**Crystals of space group P2/m: mean nearest-neighbour distance and density**

GPAW 26.7.0 was used to calculate mean nearest-neighbour distance and density at the PBE+D3(BJ) level for 9 crystals of space group P2/m, and the table reports the values obtained. The mean atomic mass is not a calculated result. It follows directly from the chemical formula.

```
crystal     mean nearest-neighbour distance (Å)  mean atomic mass (u)  density (g/cm³)
Zr2HfTiTe8                                 2.83                 119.1             7.22
NbGaSe4                                    2.56                  79.8             6.02
Pt3ReSe2S6                                 2.41                  93.5             8.56
VAlTe4                                     2.69                  98.1             6.43
ZrHf2SnTe8                                 2.88                 132.3             7.42
Ga4Se3S3                                   2.45                  61.2             4.96
YScCl2                                     2.59                  51.2             3.43
NbGaS4                                     2.42                  48.5             4.15
NbGaTe4                                    2.78                 112.2             7.00
```

On the whole, mean nearest-neighbour distance follows mean atomic mass. Entries with a higher mean atomic mass mostly show a larger mean nearest-neighbour distance. Compare Pt3ReSe2S6 (mean atomic mass 93.5 u, mean nearest-neighbour distance 2.41 Å) with YScCl2 (mean atomic mass 51.2 u, mean nearest-neighbour distance 2.59 Å). Here the crystal with the higher mean atomic mass has the smaller mean nearest-neighbour distance. Whether each of these crystals can actually be made is not determined by such calculations. Some are known only on paper.